### Calculated surface energy, mean nearest-neighbour distance and work function of films that contain carbon

The table lists surface energy, mean nearest-neighbour distance and work function for 9 films that contain carbon, calculated with LDA in the unnamed plane-wave code.

\begin{tabular}{lrrrrr}
\hline
crystal & crystal structure & film & surface energy (J/m²) & mean nearest-neighbour distance (Å) & work function (eV) \\
\hline
TaGeC2(10-10) & P6\_3mc & 5.6 Å & 1.87 & 1.96 & 5.2 \\
NbWCN(010) & Cm & 7.3 Å & 3.77 & 2.09 & 4.5 \\
TaNbC2(11-20) & P-6m2 & 9.2 Å & 2.65 & 2.07 & 4.4 \\
TiTaNbC3(11-20) & P3m1 & 6.2 Å & 3.92 & 2.07 & 4.4 \\
NbSiC2(10-10) & P6\_3mc & 5.5 Å & 1.89 & 1.87 & 4.2 \\
TiTa3C3(11-20) & R3m & 7.7 Å & 3.92 & 2.06 & 4.1 \\
Ta2Nb4C3(110) & C2/m & 5.9 Å & 3.38 & 2.08 & 3.9 \\
YTaC2(10-10) & R-3m & 3.8 Å & 3.17 & 1.95 & 3.6 \\
Hf4CN2(100) & I4/mmm & 8.9 Å & 1.96 & 2.18 & 3.2 \\
\hline
\end{tabular}

Of all entries, TaGeC2(10-10) shows the largest work function (5.2 eV) and Hf4CN2(100) the smallest (3.2 eV). Within this set, mean nearest-neighbour distance does not follow work function in any clear way.